The table lists band gaps for 16 crystals that contain selenium, calculated with r2SCAN in VASP 6.6.1. The crystal structures were relaxed beforehand with PBEsol. Mean atomic masses are taken from the formulas, not from the calculations.

```
crystal,structure,mean atomic mass (u),band gap (eV)
Zn7Se2S5,I-4m2,55.42,2.416
Ca5Se4O,I4/mmm,53.23,2.121
MgCdSe2,R3m,73.66,1.897
AlAgTeSe,I2_12_12_1,85.36,1.536
Zn2TeSe,P-4m2,84.33,1.517
Y2CdSe4,P-6m2,86.59,1.503
Mg2Zn4Te3Se3,P3m1,77.49,1.231
CdSe,zinc blende,95.69,1.096
VSe,Cmcm,64.96,1.016
LiBiTeSe,Pmn2_1,105.62,0.937
FeHSe2,P2_1/m,53.70,0.000
MnGaSe2Br,P2/m,72.50,0.000
MgCuSe2,R3m,61.45,0.000
ScInSnSe4,I-4m2,84.91,0.000
Sn4Te2Se3S3,Pm,88.59,0.000
Sn3PbSe8,Cmmm,99.59,0.000
```

For AlAgTeSe and ScInSnSe4, the mean atomic mass is 85.36 u and 84.91 u respectively, nearly the same, whereas the band gap is 1.536 eV and 0.000 eV. A relation between mean atomic mass and band gap cannot be made out from these values. These results do not indicate whether every crystal listed can be made. Some of them exist only on paper.